# Computed values of defect formation energy and maximum gap near the Fermi level for point defects in crystals that contain sodium

Listed in the table are the defect formation energy and maximum gap near the Fermi level of 12 point defects in crystals that contain sodium, computed with PBEsol using the VASP 6.6.1 code.

```
crystal	crystal structure	defect	defect formation energy (eV)	max. gap near the Fermi level (eV)
Na2AlGaO4	Pc	Al-on-Ga antisite, cell of 32 atoms	-2.81	3.4
Na2MgZnAs2	P-4m2	Na vacancy, −2% biaxial strain in the (001) plane, cell of 23 atoms	1.51	0.6
Na2Si2Se5	Cmcm	H interstitial, cell of 37 atoms	2.03	2.3
NaCrO2	R-3m	Cr vacancy, cell of 27 atoms	2.62	0.8
Na6MnCl8	Fm-3m	Na vacancy, cell of 29 atoms	3.19	1.5
Na3Ag2Cl5	Immm	Na vacancy (site 1 of 2), cell of 29 atoms	3.29	2.0
Na2Li2TeSe	R3m	Se vacancy, cell of 23 atoms	3.65	0.6
Na3Cu5O4	Cm	O vacancy (next to 2 Cu), cell of 23 atoms	3.85	0.8
NaV3O8	P2_1/m	O vacancy (site 1 of 8), cell of 47 atoms	3.91	1.2
Na6BrCl5	C2/m	Cl vacancy (site 1 of 3), cell of 35 atoms	4.43	3.4
Na3ClO	Pm-3m	O vacancy, cell of 34 atoms	4.84	1.2
Na2WO4	spinel	Na-on-W antisite, cell of 56 atoms	15.56	4.0
```

The defect formation energy ranges from -2.81 eV for the Al-on-Ga antisite in Na2AlGaO4 up to 15.56 eV for the Na-on-W antisite in Na2WO4. We looked for a connection between maximum gap near the Fermi level and defect formation energy in these data but found none that is clear.

The defects are taken as neutral. Their energies are given for atoms exchanged with the pure elements.